For 8 crystals of space group Pnma, minimum direct gaps were calculated with LDA using VASP 6.6.1 and are tabulated below. Structures were relaxed beforehand with PBE+D3(BJ). The mean atomic mass requires no calculation, only the formula.

```
crystal  mean atomic mass (u)  minimum direct gap (eV)
WTeSe                  130.14                      0.9
Sb2Te3                 125.26                      0.3
BiSeCl                 107.80                      1.6
Bi2S3                  102.83                      1.2
Sb2Se3                  96.09                      0.7
BiSCl                   92.16                      1.7
BiClO                   86.81                      3.2
GeF2                    36.88                      4.2
```

On the whole, the minimum direct gap is smaller where the mean atomic mass is higher. Compared with Sb2Se3, BiSeCl has the higher mean atomic mass (107.80 u against 96.09 u), yet its minimum direct gap of 1.6 eV is larger than the 0.7 eV of Sb2Se3.